**Lattice parameter a and density of crystals of space group Pm-3m that contain boron**

For 11 crystals of space group Pm-3m that contain boron, we calculate the lattice parameter a and density with PBEsol, running the calculations in the unnamed plane-wave code, and collect the results in the table below. The formula alone fixes the mean atomic mass, so this column is not a computed result.

<table>
<tr><th>crystal</th><th>mean atomic mass (u)</th><th>a (Å)</th><th>density (g/cm³)</th></tr>
<tr><td>EuB6</td><td>30.97</td><td>4.13</td><td>5.12</td></tr>
<tr><td>SrB6</td><td>21.78</td><td>4.17</td><td>3.49</td></tr>
<tr><td>Zr4BN3</td><td>52.22</td><td>4.62</td><td>7.04</td></tr>
<tr><td>YB6</td><td>21.97</td><td>4.08</td><td>3.77</td></tr>
<tr><td>NdB6</td><td>29.87</td><td>4.11</td><td>4.99</td></tr>
<tr><td>CaB6</td><td>14.99</td><td>4.13</td><td>2.48</td></tr>
<tr><td>YRh3B</td><td>81.69</td><td>4.15</td><td>9.49</td></tr>
<tr><td>Sc3InB</td><td>52.10</td><td>4.64</td><td>4.34</td></tr>
<tr><td>ScRh3B</td><td>72.90</td><td>4.07</td><td>8.97</td></tr>
<tr><td>LuRh3B</td><td>98.90</td><td>4.12</td><td>11.73</td></tr>
<tr><td>Ti3AlB</td><td>36.28</td><td>4.23</td><td>3.98</td></tr>
</table>

The lattice parameter a and the density show no clear relation in this table. Between ScRh3B, at 4.07 Å, and Sc3InB, at 4.64 Å, lie the lattice parameters a of all the other crystals. With a lattice parameter a of 4.13 Å against 4.15 Å, EuB6 and YRh3B look alike, yet their densities differ clearly: 5.12 g/cm³ for EuB6, 9.49 g/cm³ for YRh3B.